### Estimated Vickers hardness and formation energy across crystals that contain aluminium

The table lists estimated Vickers hardness and formation energy for 21 crystals that contain aluminium. We compute every value with PBE, running the unnamed code.

\begin{tabular}{lrrr}
\hline
crystal & structure & estimated Vickers hardness (GPa) & formation energy (eV/atom) \\
\hline
Al2GaN3 & P3m1 & 17.2 & -1.0557 \\
GaAlN2 & P3m1 & 16.8 & -0.8992 \\
GaAlN2 & P-4m2 & 16.6 & -0.8931 \\
AlP & wurtzite & 6.9 & -0.6338 \\
Al3AsP2 & P3m1 & 6.7 & -0.5745 \\
Al2AsP & C2 & 6.5 & -0.5577 \\
Al2AsP & P3m1 & 6.3 & -0.5501 \\
GaAlP2 & R3m & 7.4 & -0.5337 \\
Al6As5P & Cm & 6.2 & -0.5125 \\
AlGaAsP & I2\_12\_12\_1 & 6.7 & -0.4715 \\
AlGaPN & P222\_1 & 9.7 & -0.4632 \\
Al4SbAs2P & Pmm2 & 5.8 & -0.4190 \\
Al4SbAs2P & Amm2 & 5.7 & -0.3992 \\
Ga3AlAs4 & P-4m2 & 6.1 & -0.3815 \\
AlIn5SbAs3P2 & P1 & 4.1 & -0.2427 \\
AlInSbP & Cm & 4.5 & -0.2313 \\
AlGaIn4N6 & Cm & 10.1 & -0.1787 \\
Al5GaSb6 & P31m & 4.3 & -0.1635 \\
AlGaIn2Sb4 & Cm & 3.5 & -0.1346 \\
AlIn3Sb4 & Cm & 3.2 & -0.1261 \\
AlBSb2 & R3m & 6.1 & 0.3008 \\
\hline
\end{tabular}

The estimated Vickers hardness runs from 3.2 GPa for AlIn3Sb4 up to 17.2 GPa for Al2GaN3. If we compare any two crystals, the one with the higher estimated Vickers hardness most often has the lower formation energy. One exception shows up with AlGaIn4N6 and Al6As5P: AlGaIn4N6 has the higher estimated Vickers hardness (10.1 GPa against 6.2 GPa), and still its formation energy is higher, -0.1787 eV/atom against -0.5125 eV/atom. For Al6As5P we find an estimated Vickers hardness of 6.2 GPa and a formation energy of -0.5125 eV/atom. For AlBSb2 the estimated Vickers hardness is about the same, 6.1 GPa, but the formation energy is clearly different, 0.3008 eV/atom. Averaging the estimated Vickers hardness over the 5 crystals that contain nitrogen gives 14.1 GPa. Over the remaining crystals it gives 5.6 GPa. Keep in mind that calculations like these cannot show whether every one of these crystals can be made. Some exist only on paper.